Below you'll find net spin moment per atom, density and formation energy of 10 crystals of space group Fm-3m, as calculated with PBEsol in VASP.

```
crystal    net moment per atom (μB)  density (g/cm³)  formation energy (eV/atom)
La2TiNiO6                      0.20             6.87                     -2.8954
Rb2KVF6                        0.20             3.60                     -2.8807
La2TiCuO6                      0.10             6.84                     -2.8061
Ba2FeSnO6                      0.40             6.90                     -2.1104
V2SnPbO6                       0.06             7.70                     -1.9555
Cs3ErBr6                       0.30             3.88                     -1.8883
MgMn6InC2                      0.95             7.18                     -0.0231
Ni7Pd                          0.60             9.77                      0.0331
CrNi3                          0.43             8.87                      0.1165
FeMo3                          0.49            10.01                      0.1420
```

In general, a higher density comes with a higher formation energy in this table. Compare La2TiNiO6 with Cs3ErBr6: La2TiNiO6 has the higher density, 6.87 g/cm³ against 3.88 g/cm³, while its formation energy of -2.8954 eV/atom is lower than the -1.8883 eV/atom of Cs3ErBr6. For Rb2KVF6 the density is 3.60 g/cm³, the lowest in the set, whereas FeMo3 reaches 10.01 g/cm³, the highest.